Using r2SCAN in VASP, we calculated the density and mean nearest-neighbour distance of 13 crystals that contain hafnium, and the results are collected in the table below. The figure for mean atomic mass is no product of the calculations: the formula fixes it.

```
crystal     structure  density (g/cm³)  mean nearest-neighbour distance (Å)  mean atomic mass (u)
HfGa2MoO8          Cm              5.9                                 1.87                 45.16
HfTaNb2O8        Pmmm              7.8                                 2.03                 56.10
HfSn2N4        P2_1/m              6.8                                 2.04                 67.42
ZrHf3O8         P-42m              9.5                                 2.05                 62.89
HfTi2MoN2        Imm2              8.4                                 2.05                 66.36
Y4Hf3SnO14       R-3m              7.2                                 2.11                 56.08
Zr3Hf2O10        R-3m              8.1                                 2.18                 52.71
Hf2Nb2PC2N     I4/mmm              9.8                                 2.26                 76.47
HfCo2PdSi4         Pm              7.9                                 2.36                 64.39
Hf2VPtSi4          Pm              9.3                                 2.49                 89.42
HfFeIr6         Fm-3m             19.6                                 2.75                173.46
ZrHfSnSe6        P3m1              6.3                                 2.77                 95.81
Hf4ZnPt          C2/m             14.0                                 2.86                162.40
```

No crystal in the table has a mean nearest-neighbour distance above that of Hf4ZnPt, which comes to 2.86 Å, and none falls below that of HfGa2MoO8, at 1.87 Å. The mean nearest-neighbour distance and the mean atomic mass move together for most of these crystals, a larger mean nearest-neighbour distance generally coming with a higher mean atomic mass. The comparison of Zr3Hf2O10 with HfSn2N4 goes against the trend. With 2.18 Å to 2.04 Å, Zr3Hf2O10 has the larger mean nearest-neighbour distance, but with 52.71 u to 67.42 u, its mean atomic mass is the lower of the two. HfFeIr6 and ZrHfSnSe6 have almost the same mean nearest-neighbour distance, 2.75 Å and 2.77 Å, yet their mean atomic mass differs clearly: 173.46 u against 95.81 u.